# Crystals of four elements, calculated density and mean nearest-neighbour distance

Calculated values of density and mean nearest-neighbour distance for 16 crystals of four elements follow. Method: MACE-MPA-0. Program: MACE. The mean atomic mass is taken from the formula, not from any calculation.

| crystal | structure | density (g/cm³) | mean nearest-neighbour distance (Å) | mean atomic mass (u) |
|---|---|---|---|---|
| Ba2HfTiO6 | Fm-3m | 7.1 | 2.201 | 59.7 |
| Zn2CdHgS4 | Cm | 5.1 | 2.412 | 71.5 |
| Cs2InAuBr6 | Fm-3m | 5.0 | 3.020 | 105.7 |
| Zn2Fe6SeC | P4/mmm | 6.9 | 2.133 | 55.7 |
| GaIn4Sb4N | Cm | 5.8 | 2.520 | 103.0 |
| WGe2SnO8 | Cmm2 | 7.2 | 1.951 | 48.0 |
| Al2InAuP4 | Pmm2 | 4.6 | 2.402 | 61.2 |
| TiCo3Ru3Mo | P4mm | 9.9 | 2.574 | 78.0 |
| ZrHfTi2S8 | Amm2 | 4.5 | 2.494 | 51.8 |
| Sr2NbRuO6 | I4/m | 5.9 | 2.143 | 46.5 |
| ReMoAs2P2 | Cm | 8.8 | 2.339 | 82.3 |
| LaY2ScO6 | P3m1 | 5.5 | 2.275 | 45.8 |
| CdPtRhBi | F-43m | 13.3 | 2.926 | 154.8 |
| NaSr2ClO6 | Fm-3m | 4.5 | 1.956 | 33.0 |
| Al2GaInN4 | Pm | 5.0 | 1.936 | 36.8 |
| LuYSc2O6 | Imm2 | 5.9 | 2.116 | 45.0 |

The mean nearest-neighbour distance ranges from 1.936 Å for Al2GaInN4 to 3.020 Å for Cs2InAuBr6. Mean atomic mass and mean nearest-neighbour distance tend to rise together: a higher mean atomic mass mostly means a larger mean nearest-neighbour distance. Against this, Zn2Fe6SeC has a higher mean atomic mass than LaY2ScO6 (55.7 u against 45.8 u) but a smaller mean nearest-neighbour distance (2.133 Å against 2.275 Å).